**Aluminium vacancies and their outward shift of the neighbours and maximum shift of a host atom**

The table holds 15 aluminium vacancies. It lists their outward shift of the neighbours and maximum shift of a host atom. VASP was used to compute these with PBEsol.

| crystal | crystal structure | defect | mean outward shift of neighbours (Å) | max. shift of a host atom (Å) |
|---|---|---|---|---|
| Al3Ni2 | P-3m1 | Al vacancy (6-fold site), cell of 29 atoms | −0.059 | 0.06 |
| Al5Ag2 | R-3m | Al vacancy (site 2 of 3), cell of 27 atoms | −0.035 | 0.09 |
| Al5GaP6 | P31m | Al vacancy (site 1 of 2), cell of 35 atoms | −0.102 | 0.11 |
| Al2O3 | C2/m | Al vacancy (4-fold site), cell of 29 atoms | 0.099 | 0.14 |
| TaNbAl6 | C2/m | Al vacancy (next to 8 Al, 3 Nb and 1 Ta), cell of 23 atoms | −0.053 | 0.14 |
| AlCo | R-3m | Al vacancy, cell of 31 atoms | −0.079 | 0.14 |
| La2AlFeO6 | R-3 | Al vacancy, cell of 39 atoms | 0.095 | 0.14 |
| Al4SbAs3 | Cm | Al vacancy (site 2 of 4), +1.2% biaxial strain in the (10-10) plane, cell of 31 atoms | −0.123 | 0.16 |
| AlGa2P3 | I-4m2 | Al vacancy, cell of 29 atoms | −0.202 | 0.21 |
| AlGa2N3 | P3m1 | Al vacancy (site 2 of 2), cell of 47 atoms | 0.212 | 0.22 |
| GaAlN2 | P3m1 | Al vacancy, +0.5% biaxial strain in the (0001) plane, cell of 35 atoms | 0.237 | 0.24 |
| Al2GaInO6 | R3 | Al vacancy (site 1 of 2), cell of 39 atoms | 0.241 | 0.38 |
| Al3Ga2Sb4P | R3m | Al vacancy (next to 4 Sb), cell of 29 atoms | −0.398 | 0.41 |
| Al2Ga3Sb3As2 | R3m | Al vacancy (next to 3 As and 1 Sb), cell of 29 atoms | −0.293 | 0.91 |
| Al7Te10 | R32 | Al vacancy (site 1 of 3), cell of 33 atoms | −0.181 | 1.34 |

The Al vacancy in Al7Te10 has the largest maximum shift of a host atom in the table, at 1.34 Å. The Al vacancy in Al3Ni2 has the smallest, at 0.06 Å. In this table, the maximum shift of a host atom and the outward shift of the neighbours show no clear relation.